**Data set of films that contain silicon with ionisation energy, electron affinity and band gap**

Each row holds one of 8 films that contain silicon, together with its ionisation energy, electron affinity and band gap. The values come from r2SCAN+D3(BJ) calculations run in GPAW. Before these calculations, the crystal structures had been relaxed with PBEsol.

| crystal | crystal structure | film | ionisation energy (eV) | electron affinity (eV) | band gap (eV) |
|---|---|---|---|---|---|
| BeSiP2(11-20) | R3m | 7.2 Å | 5.7 | 5.0 | 0.69 |
| SiGeO4(100) | P2_1 | 4.4 Å | 8.8 | 3.8 | 4.99 |
| Si3N4(0001) | P6_3/m | 5.8 Å | 6.4 | 3.6 | 2.84 |
| Si2Sn(11-20) | P3m1 | 8.2 Å, H-capped | 4.8 | 3.4 | 1.41 |
| SiC(110) | zinc blende | 10.8 Å, H-capped | 5.3 | 3.1 | 2.20 |
| SiGeSn2(11-20) | R3m | 4.3 Å, H-capped | 5.1 | 3.0 | 2.02 |
| GeSiC2(11-20) | R3m | 9.5 Å, H-capped | 5.0 | 2.5 | 2.50 |
| SrSi2(11-20) | R-3m | 5.8 Å | 2.1 | 1.9 | 0.19 |

Of all entries, SiGeO4(100) has the highest ionisation energy (8.8 eV) and SrSi2(11-20) the lowest (2.1 eV). Across the table, a higher ionisation energy is mostly found in crystals whose electron affinity is larger. One exception is Si2Sn(11-20): its electron affinity is larger than that of SiGeSn2(11-20) (3.4 eV against 3.0 eV), yet its ionisation energy is lower, at 4.8 eV against 5.1 eV.